**Notes on crystals of space group P-3m1: density of states near the Fermi level and degree of spin polarisation near the Fermi level**

This table gives the density of states near the Fermi level and degree of spin polarisation near the Fermi level of 6 crystals of space group P-3m1. The values are results of calculations with WC in FLEUR. The structures used here come from an earlier relaxation with r2SCAN. Unlike the other columns, the mean atomic mass requires no calculation. The formula determines it.

```
crystal	DOS within 0.2 eV of the Fermi level (states/eV per atom)	mean atomic mass (u)	degree of spin polarisation (%)
Fe3Co2Ni	1.25	57.3	75
Fe3Co2Pt	1.18	80.1	74
Co5Pd	1.12	66.8	71
Fe3Co2Pd	1.11	65.3	74
MnFe3Co2	0.99	56.7	30
HfCrN2	0.32	64.6	22
```

The degree of spin polarisation near the Fermi level spans a range from 22 % for HfCrN2 to 75 % for Fe3Co2Ni. The degree of spin polarisation near the Fermi level and the density of states near the Fermi level tend to rise together. Where the degree of spin polarisation near the Fermi level is higher, the density of states near the Fermi level is mostly higher too. Fe3Co2Pd is an exception. Its degree of spin polarisation near the Fermi level is higher than that of Co5Pd (74 % against 71 %). Yet its density of states near the Fermi level, 1.11 states/eV per atom, is lower than that of Co5Pd, 1.12 states/eV per atom.